## Calculated minimum direct gaps of crystals that contain strontium

Below are calculated values of the minimum direct gaps for 11 crystals that contain strontium. The method is LDA, and the program is Elk 10.4.9. The geometry of each crystal was relaxed beforehand, using PBE. The column with the mean atomic mass is not a computed result. It is derived from the formula.

```
crystal	structure	minimum direct gap (eV)	mean atomic mass (u)
SrCd2P2	P-3m1	0.51	74.88
NaSrP	P-62m	1.07	47.19
SrSnO3	cubic perovskite	1.61	50.87
SrSc2HfO6	P4/mmm	1.64	45.20
SrMg2N2	P-3m1	1.69	32.85
BaSrTi2O6	P4/mmm	1.76	41.67
SrCaNCl	R3m	2.03	44.29
SrTiO3	R3m	2.56	36.70
SrO	rock salt	3.28	51.81
SrHfO3	cubic perovskite	3.82	62.82
SrHfO3	R3m	3.84	62.82
```

- Knowing the minimum direct gap of a crystal here says little about its mean atomic mass.
- The minimum direct gap averages 2.64 eV over the 7 crystals that contain oxygen. Over the rest it averages 1.32 eV.
- Of all crystals in the table, SrHfO3 (R3m) has the largest minimum direct gap, at 3.84 eV. The smallest minimum direct gap belongs to SrCd2P2, at 0.51 eV.